We calculated the maximum atomic spin moment and gap between filled and empty levels of 11 point defects in crystals that contain oxygen with PBEsol in VASP and list the results below.

| crystal | crystal structure | defect | max. spin moment of an atom (μB) | gap between filled and empty levels (eV) |
|---|---|---|---|---|
| SnO2 | P1 | 6.25% N | 0.61 | 1.03 |
| MnCuO2 | P-1 | Li-doped, cell of 32 atoms | 3.48 | 0.44 |
| HfSiO4 | I4_1/amd | Ir-doped, cell of 48 atoms | 0.60 | 0.19 |
| SrTiO3 | Amm2 | Bi-doped, cell of 30 atoms | 0.20 | 0.00 |
| LiIO3 | P6_3 | I vacancy, cell of 29 atoms | 0.08 | 0.00 |
| KNbO3 | R3m | Hf-doped, cell of 35 atoms | 0.06 | 0.00 |
| MgZnCdO3 | P3m1 | P-doped, cell of 36 atoms | 0.29 | 0.00 |
| TiMnO3 | R-3 | Ti-on-Mn antisite, cell of 40 atoms | 4.22 | 0.00 |
| MnO | R-3m | Fe-doped, −3.6% biaxial strain in the (0001) plane, cell of 28 atoms | 4.25 | 0.00 |
| Sr5CdO6 | Pmmm | Sr vacancy (site 3 of 3), cell of 23 atoms | 0.22 | 0.00 |
| MnSO4 | Cmcm | 12.5% N | 4.09 | 0.00 |

Ranked by maximum atomic spin moment, the crystals show no orderly sequence in gap between filled and empty levels. With a maximum atomic spin moment of 0.61 μB, SnO2 with 6.25% N nearly matches Ir-doped HfSiO4 at 0.60 μB, yet the gap between filled and empty levels differs markedly, 1.03 eV against 0.19 eV.